Computed change in volume per atom and substitution energy for a set of tin-doped crystals

The data set covers 10 tin-doped crystals. For each of them the change in volume per atom and substitution energy were calculated in UPET with PET-MAD-S 1.6+D3(BJ), and the results are listed in the table.

```
crystal       crystal structure                      defect  change in volume (%)  substitution energy (eV)
YScPt2Bi2                 P-4m2  Sn-doped, cell of 24 atoms                 −0.61                    −0.300
RuSb2                      Pnnm  Sn-doped, cell of 24 atoms                 −0.02                     0.375
InSiTe3                   P-31m  Sn-doped, cell of 30 atoms                  0.13                     0.524
AlGaIn2As2P2                 Cm  Sn-doped, cell of 32 atoms                  0.19                     0.581
Sc3AlN4                  I4/mmm  Sn-doped, cell of 32 atoms                  0.56                     5.010
Al3GaSb3As                  R3m  Sn-doped, cell of 32 atoms                  1.31                     0.574
GaAlAs2                    P3m1  Sn-doped, cell of 32 atoms                  1.64                     1.175
Al3Ga2SbAs4                 R3m  Sn-doped, cell of 30 atoms                  1.76                     0.899
Sc2Ga3InN6                   Pm  Sn-doped, cell of 24 atoms                  2.43                     0.719
ZnTe                   wurtzite  Sn-doped, cell of 36 atoms                  2.54                     1.820
```

Looking at the change in volume per atom and the substitution energy side by side, the two tend to increase together: a larger change in volume per atom mostly comes with a higher substitution energy. One departure from this trend is Sn-doped Sc2Ga3InN6: its change in volume per atom of 2.43 % is larger than that of Sn-doped Sc3AlN4 (0.56 %), yet its substitution energy, 0.719 eV, is lower than the 5.010 eV of Sn-doped Sc3AlN4. Of all entries, Sn-doped Sc3AlN4 has the highest substitution energy, at 5.010 eV, while Sn-doped YScPt2Bi2 has the lowest substitution energy, at −0.300 eV.

The defects considered here are neutral, with energies given for atoms exchanged with the pure elements.